The table lists the mean nearest-neighbour distance and lattice parameter b of 7 crystals of space group Cmmm that contain hafnium, which we calculate with MS2 in VASP 6.6.1. Only the mean atomic mass derives from the formula itself, not from the calculations.

<table>
<tr><th>crystal</th><th>mean nearest-neighbour distance (Å)</th><th>mean atomic mass (u)</th><th>b (Å)</th></tr>
<tr><td>HfGeO4</td><td>1.9436</td><td>52.52</td><td>6.637</td></tr>
<tr><td>ZrHfO4</td><td>2.0813</td><td>55.62</td><td>6.850</td></tr>
<tr><td>HfSnO4</td><td>2.0703</td><td>60.20</td><td>6.816</td></tr>
<tr><td>ScHf</td><td>3.0710</td><td>111.72</td><td>5.229</td></tr>
<tr><td>HfTi</td><td>2.9230</td><td>113.18</td><td>5.036</td></tr>
<tr><td>ZrHf</td><td>3.0679</td><td>134.86</td><td>5.261</td></tr>
<tr><td>HfTa</td><td>2.9126</td><td>179.72</td><td>4.763</td></tr>
</table>

- The data show a broad trend in which the lattice parameter b is smaller where the mean atomic mass is higher.
- The tendency does not hold for ZrHfO4 and HfGeO4. With a mean atomic mass of 55.62 u, ZrHfO4 exceeds HfGeO4 (52.52 u) in this respect, but its lattice parameter b of 6.850 Å is larger than that of HfGeO4, which is 6.637 Å.
- The 3 crystals that contain oxygen have a mean lattice parameter b of 6.768 Å, and the others one of 5.072 Å.